### Crystals of space group P-6m2: mean nearest-neighbour distance and formation energy

In this exercise we look at 14 crystals of space group P-6m2. Their mean nearest-neighbour distance and formation energy were calculated with PET-OMat-S, using UPET, and are listed in the table.

| crystal | mean nearest-neighbour distance (Å) | formation energy (eV/atom) |
|---|---|---|
| FeNiRh2 | 2.5561 | 0.025 |
| Al3Ni2Cu3 | 2.3891 | -0.274 |
| IrRu5 | 2.6528 | -0.019 |
| Ta4RuN5 | 2.1956 | -0.784 |
| Zr4AlCdC2 | 2.5067 | -0.650 |
| BaSrZr2Te6 | 3.1026 | -1.101 |
| Cs3HBr2 | 3.5398 | -1.291 |
| Co9Mo | 2.4697 | 0.085 |
| In2AgSn2Sb | 3.0635 | 0.065 |
| Pd2Ir2SiGe | 2.5448 | -0.196 |
| CoRhRu2 | 2.5753 | 0.095 |
| VTl2CS | 2.5004 | 0.288 |
| TaNbCo6 | 2.5020 | -0.207 |
| Th2CoAu3 | 2.8484 | -0.488 |

The formation energy ranges from -1.291 eV/atom for Cs3HBr2 to 0.288 eV/atom for VTl2CS. The formation energy and the mean nearest-neighbour distance show no clear relation in this table.

Calculations of this kind do not show whether all of these crystals can be made, and some of them exist only on paper.